A table of volume per atom and density for crystals of four elements

For this part of the report we calculated the volume per atom and density of 16 crystals of four elements using MACE-MPA-0 in MACE, and the results are collected in the table. The mean atomic mass column is simply worked out from each formula.

| crystal | mean atomic mass (u) | volume per atom (Å³) | density (g/cm³) |
|---|---|---|---|
| LiNiP3O9 (R3) | 21.61 | 14.37 | 2.5 |
| AlGaAsP (Pmm2) | 50.65 | 22.11 | 3.8 |
| La2ZrS2N2 (P-6m2) | 65.88 | 20.67 | 5.3 |
| ZrTiSiGe (Pmmm) | 59.95 | 17.24 | 5.8 |
| La3ScTi2O9 (P4/mmm) | 46.76 | 12.71 | 6.1 |
| TiTaGe2O6 (P4/mmm) | 47.01 | 12.69 | 6.2 |
| GaCd2AgO4 (Ama2) | 58.30 | 15.58 | 6.2 |
| CdCuSn2O6 (R3) | 50.94 | 12.62 | 6.7 |
| Ti2PdIrSi4 (Pm) | 63.34 | 14.18 | 7.4 |
| Hf2SiGeO8 (Pm) | 48.81 | 10.71 | 7.6 |
| HfAl2PbO6 (Imm2) | 53.56 | 10.96 | 8.1 |
| Zr3GaMo3Sn (R3) | 93.74 | 18.46 | 8.4 |
| Y4Pt4Ge3Sn (P-43m) | 122.71 | 23.04 | 8.8 |
| Co2PdPtO4 (P2/m) | 60.42 | 10.88 | 9.2 |
| VW2Si3Ge3 (Cm) | 80.09 | 14.16 | 9.4 |
| CuAg2Pd3Sn2 (Pmm2) | 104.50 | 17.00 | 10.2 |

Most of the time, the crystals whose density is higher are also the ones whose mean atomic mass is higher. One case that goes against this is Hf2SiGeO8 compared with La2ZrS2N2. With a density of 7.6 g/cm³ against 5.3 g/cm³, Hf2SiGeO8 has the higher density, but its mean atomic mass of 48.81 u is lower than the 65.88 u of La2ZrS2N2. La2ZrS2N2 is less dense than Hf2SiGeO8 because its volume per atom of 20.67 Å³ is larger than the 10.71 Å³ of Hf2SiGeO8. The bigger volume more than cancels out the heavier atoms. Of all the crystals in the table, CuAg2Pd3Sn2 has the highest density (10.2 g/cm³) and LiNiP3O9 the lowest (2.5 g/cm³). On average, the density is 8.9 g/cm³ for the 3 crystals that contain palladium and 6.5 g/cm³ for the rest.